## Crystals of space group I-4m2: computed volume per atom and density

We calculate the volume per atom and density of 8 crystals of space group I-4m2 with PBEsol, using the unnamed plane-wave code, and collect the results in the table below. We take the mean atomic mass directly from the formula, not from the calculations.

```
crystal   volume per atom (Å³)  mean atomic mass (u)  density (g/cm³)
BeS                      14.15                    21              2.4
GaP                      20.11                    50              4.2
Ga8Sb3P5                 23.06                    67              4.9
BAs                      13.63                    43              5.2
GaAs                     22.59                    72              5.3
InAs                     27.65                    95              5.7
GaSb                     22.86                    96              7.0
WS2                      16.08                    83              8.5
```

- Among the crystals, InAs reaches the largest volume per atom with 27.65 Å³, while BAs shows the smallest volume per atom with 13.63 Å³.
- In most cases a larger volume per atom comes with a higher mean atomic mass.
- Ga8Sb3P5 departs from this tendency. Its volume per atom is larger than that of WS2 (23.06 Å³ against 16.08 Å³), but its mean atomic mass is lower (67 u against 83 u).